The following table contains density and net spin moment per atom for 11 crystals that contain aluminium. The values were calculated with VASP at the PBEsol level. The column of mean atomic masses is taken from the formulas and does not stem from the calculations.

```
crystal	mean atomic mass (u)	density (g/cm³)	net moment per atom (μB)
Li2MnAlO4 (Pmn2_1)	19.97	3.248	0.50
ZnAl4CuO8 (F-43m)	26.06	4.573	0.07
LaMn4Al8 (I4/mmm)	44.19	4.756	0.65
NdAl4Co (Pmma)	51.85	5.039	0.55
V2Zn3Al3 (C222)	47.37	5.585	0.04
AlFe3Ge (Pm-3m)	53.43	5.693	1.13
La2MnAlSe6 (P4/mmm)	83.36	6.066	0.38
AlFe2 (cubic Laves)	46.22	6.456	1.01
Al2Fe4Co (R-3m)	48.04	7.118	1.08
Al2Co6C (P4/mmm)	46.62	7.485	0.44
Al7Co4NiPt2 (Pm)	62.39	8.457	0.16
```

- Of all entries, the net spin moment per atom is largest for AlFe3Ge (1.13 μB) and smallest for V2Zn3Al3 (0.04 μB).
- No systematic connection is found between the net spin moment per atom and the density of the crystals listed.
- The 3 crystals that contain iron have a mean net spin moment per atom of 1.07 μB, the others one of 0.35 μB.